**Densities of states near the Fermi level in crystals of space group Pmmm from calculations**

This table lists the densities of states near the Fermi level of 6 crystals of space group Pmmm. The values were calculated with PBE in CP2K 2026.2. The structures used here come from an earlier relaxation with PBEsol. Unlike the other values, the mean atomic mass is not a result of the calculations. It is taken from the formula.

| crystal | mean atomic mass (u) | DOS within 0.2 eV of the Fermi level (states/eV per atom) |
|---|---|---|
| HfTiTa2Si4 | 87.6 | 0.46 |
| ZrTa2NbSi4 | 82.3 | 0.43 |
| HfNb3Si4 | 71.2 | 0.48 |
| TaMoB4 | 53.4 | 0.39 |
| TiNbV2Si4 | 44.4 | 0.67 |
| VMoB4 | 31.7 | 0.43 |

The density of states near the Fermi level ranges from 0.39 states/eV per atom for TaMoB4 to 0.67 states/eV per atom for TiNbV2Si4. Knowing the density of states near the Fermi level of a crystal in this table does not help much to guess its mean atomic mass. A mean density of states near the Fermi level of 0.53 states/eV per atom is found for the 3 crystals that contain niobium. The remaining crystals give a mean of 0.43 states/eV per atom. These results do not prove that the crystals can be made. Some of the crystals exist only on paper.